I calculated the formation energy, minimum direct gap, volume per atom and density of 15 crystals of space group Cmcm that contain oxygen with PBE, using Quantum ESPRESSO, and the table lists the results.

| crystal | formation energy (eV/atom) | minimum direct gap (eV) | volume per atom (Å³) | density (g/cm³) |
|---|---|---|---|---|
| Y2HfO5 | -3.54 | 4.5 | 15.672 | 5.8 |
| MgHf2O5 | -3.32 | 4.9 | 13.587 | 7.0 |
| MgZr2O5 | -3.23 | 4.4 | 13.746 | 4.3 |
| CaTiO3 | -3.14 | 2.2 | 11.451 | 3.9 |
| MgTi2O5 | -3.01 | 2.9 | 11.656 | 3.6 |
| Y3ReO8 | -2.83 | 2.0 | 12.574 | 6.4 |
| La3ReO8 | -2.82 | 2.1 | 14.347 | 7.0 |
| Al2SiO5 | -2.81 | 5.5 | 9.525 | 3.5 |
| NaNbO3 | -2.51 | 1.8 | 12.161 | 4.5 |
| WO3 | -2.14 | 1.5 | 14.382 | 6.7 |
| MgGe2O5 | -1.85 | 2.4 | 11.044 | 4.7 |
| SrPbO3 | -1.70 | 0.8 | 14.991 | 7.6 |
| BaCdSeO | -1.54 | 1.0 | 23.941 | 6.0 |
| ZnSn2O5 | -1.50 | 1.1 | 13.625 | 5.8 |
| SrCuBiO3 | -1.34 | 1.4 | 15.511 | 7.3 |

Where one crystal has a larger volume per atom than another, its density is usually higher too. The tendency does not hold for Y2HfO5 and MgHf2O5: with 15.672 Å³ the volume per atom of Y2HfO5 is larger than the 13.587 Å³ of MgHf2O5, while the density of Y2HfO5, 5.8 g/cm³, is lower than that of MgHf2O5, 7.0 g/cm³. BaCdSeO and La3ReO8 depart from the tendency as well. Although BaCdSeO has the larger volume per atom of the two (23.941 Å³ versus 14.347 Å³), its density (6.0 g/cm³) is lower than that of La3ReO8 (7.0 g/cm³). I compute density as mean atomic mass over volume per atom. For mass in u and volume in Å³, a factor of 1.6605 converts the result to g/cm³.

Densities from PBE are usually slightly too low, since its volumes are usually slightly larger than measured.